Values of mean nearest-neighbour distance and surface energy across films with (110) faces

The table below holds the mean nearest-neighbour distance and surface energy of 20 films with (110) faces, obtained from PET-OMAD-S calculations performed in UPET 0.3.1.

```
crystal       crystal structure    film  mean nearest-neighbour distance (Å)  surface energy (J/m²)
InCd(110)                P4/nmm   8.9 Å                               3.0946                    0.5
Sc2GaN3(110)             I4/mmm   6.6 Å                               2.1196                    1.1
LaTaO4(110)              Cmc2_1   3.8 Å                               1.9613                    0.6
TiNbCu4(110)               Amm2   7.7 Å                               2.4989                    2.1
TaMo4(110)                 I4/m   5.0 Å                               2.5438                    3.3
Zn2AgAu(110)            Heusler   6.6 Å                               2.6837                    0.9
Ni2AgSn(110)            Heusler   8.6 Å                               2.5889                    1.2
RuGe(110)             CsCl type   4.2 Å                               2.5582                    1.5
LiZnP(110)         half-Heusler  10.2 Å                               2.4112                    0.7
SnSe(110)             rock salt   6.3 Å                               2.8999                    0.6
AlRh(110)             CsCl type  17.0 Å                               2.5336                    1.9
InSb(110)           zinc blende   9.4 Å                               2.8153                    0.4
TiSiGe(110)                F222   6.3 Å                               2.4402                    1.8
ZnCdO2(110)              P4/mmm   4.5 Å                               2.1345                    0.5
PdPt(110)              I4_1/amd   7.0 Å                               2.6358                    2.0
CsRb3(110)                Fm-3m  12.0 Å                               4.8283                    0.0
InP(110)            zinc blende  10.5 Å                               2.5272                    0.7
ScHfRu2(110)             P4/mmm   6.8 Å                               2.6995                    2.3
ZrTiN2(110)              P4/mmm   4.4 Å                               2.0929                    1.3
NbAlRu2(110)            Heusler   4.3 Å                               2.5253                    2.5
```

The data give no clear link between the mean nearest-neighbour distance and the surface energy. TaMo4(110) (mean nearest-neighbour distance 2.5438 Å, surface energy 3.3 J/m²) and Ni2AgSn(110) (mean nearest-neighbour distance 2.5889 Å, surface energy 1.2 J/m²) match in mean nearest-neighbour distance but not in surface energy. The mean nearest-neighbour distance spans from 1.9613 Å for LaTaO4(110) to 4.8283 Å for CsRb3(110).